# Point defects in crystals that contain hafnium and their change in volume per atom and density of states near the Fermi level

Below are 9 point defects in crystals that contain hafnium. We calculated their change in volume per atom and density of states near the Fermi level with PBEsol, using VASP.

```
crystal    crystal structure                      defect  change in volume (%)  DOS within 0.4 eV of the Fermi level (states/eV per atom)
HfNbO4                 P-4m2  La-doped, cell of 24 atoms                  9.59                                                      0.224
ZrHf7N8                P-6m2                     12.5% C                  1.04                                                      0.238
Sr2HfCrO6              Fm-3m  Sc-doped, cell of 40 atoms                  2.68                                                      0.259
Zr2Hf2CN3               P3m1  Bi-doped, cell of 32 atoms                  2.24                                                      0.263
HfTa2C3                 P2/m                    12.5% Nb                  0.07                                                      0.289
HfTaN2                  Amm2                    16.7% Zr                  0.32                                                      0.316
Hf2SnC              P6_3/mmc                       25% N                 -1.01                                                      0.357
ZrHf2TiN4             I4/mmm   O-doped, cell of 32 atoms                  0.21                                                      0.370
HfCo2Si2              I4/mmm                      10% Fe                  0.20                                                      0.549
```

As a rule, a larger change in volume per atom comes with a lower density of states near the Fermi level. There may be exceptions. Compare O-doped ZrHf2TiN4 (change in volume per atom 0.21 %, density of states near the Fermi level 0.370 states/eV per atom) with HfTa2C3 with 12.5% Nb (change in volume per atom 0.07 %, density of states near the Fermi level 0.289 states/eV per atom). O-doped ZrHf2TiN4 has the larger change in volume per atom, yet the higher density of states near the Fermi level. The density of states near the Fermi level spans from 0.224 states/eV per atom for La-doped HfNbO4 to 0.549 states/eV per atom for HfCo2Si2 with 10% Fe.